Scandium-doped crystals, change in volume per atom, distance to the site's neighbours and substitution energy

The table below lists 11 scandium-doped crystals with their change in volume per atom, distance to the site's neighbours and substitution energy. All values were calculated with PBEsol in the unnamed plane-wave code.

| crystal | crystal structure | defect | change in volume (%) | mean distance to neighbours (Å) | substitution energy (eV) |
|---|---|---|---|---|---|
| Ti | P6/mmm | Sc-doped, cell of 36 atoms | 0.9 | 2.9777 | 0.216 |
| TiTaSi4 | F222 | Sc-doped, cell of 36 atoms | 1.0 | 2.8568 | 0.483 |
| TaW2Si6 | C2/m | Sc-doped, cell of 45 atoms | 0.6 | 2.6828 | 0.669 |
| GaAs | wurtzite | Sc-doped, cell of 48 atoms | 1.1 | 2.5831 | -0.555 |
| Cu2ZnSnSe4 | I-4 | Sc-doped, cell of 40 atoms | -0.4 | 2.5644 | -2.300 |
| Co | fcc | Sc-doped, cell of 27 atoms | 2.4 | 2.5480 | 0.001 |
| TiS2 | I4_1/amd | Sc-doped, cell of 24 atoms | 2.2 | 2.5265 | -0.191 |
| ZnS | P6_3mc | Sc-doped, cell of 32 atoms | 1.9 | 2.4556 | -0.466 |
| TiVC2 | P4/mmm | Sc-doped, cell of 32 atoms | 1.2 | 2.1536 | 1.203 |
| LiTaO3 | R3c | Sc-doped, cell of 40 atoms | 2.4 | 2.1330 | -0.251 |
| Sr2Ti3O8 | C2/m | Sc-doped, cell of 26 atoms | 2.0 | 2.0986 | 1.713 |

Sc-doped Ti has the largest distance to the site's neighbours of all entries (2.9777 Å), while Sc-doped Sr2Ti3O8 has the smallest (2.0986 Å). The change in volume per atom and the distance to the site's neighbours tend to move in opposite directions: where the change in volume per atom is larger, the distance to the site's neighbours is usually smaller. An exception: Sc-doped TiTaSi4 has a change in volume per atom of 1.0 % and Sc-doped Cu2ZnSnSe4 one of -0.4 %, so the change in volume per atom of Sc-doped TiTaSi4 is larger. Even so, the distance to the site's neighbours of Sc-doped TiTaSi4 (2.8568 Å) is larger than that of Sc-doped Cu2ZnSnSe4 (2.5644 Å).

The defect energies are for neutral defects, with atoms exchanged with the pure elements.